A computational survey of mean nearest-neighbour distance and density in crystals of three elements

We report the mean nearest-neighbour distance and density of 14 crystals of three elements. All values were obtained from PET-OMat-S calculations performed with UPET.

| crystal | mean nearest-neighbour distance (Å) | density (g/cm³) |
|---|---|---|
| Si3GeO8 (P-4) | 1.6418 | 2.5 |
| TaAlO4 (Cmc2_1) | 1.8491 | 6.1 |
| TaWN2 (P3m1) | 1.9841 | 13.0 |
| MoPb2O5 (C2/m) | 1.9888 | 6.6 |
| CrAuO2 (R-3m) | 2.0461 | 9.2 |
| Rb2WO4 (spinel) | 2.1387 | 4.8 |
| AlBSb2 (R3m) | 2.4089 | 4.8 |
| Al3Sb2P (Imm2) | 2.4937 | 3.7 |
| KFe2Se3 (Cmcm) | 2.5122 | 4.2 |
| Co5AuSn6 (P-3m1) | 2.5630 | 9.1 |
| FePt2Re (Pmmm) | 2.6887 | 18.1 |
| BaLi2Ga2 (I4/mmm) | 2.7957 | 4.0 |
| Al4Sb3As (Cmmm) | 2.9215 | 5.3 |
| YInAu (P-62m) | 2.9440 | 9.6 |

The mean nearest-neighbour distance and the density do not appear to be correlated in any systematic way for these crystals.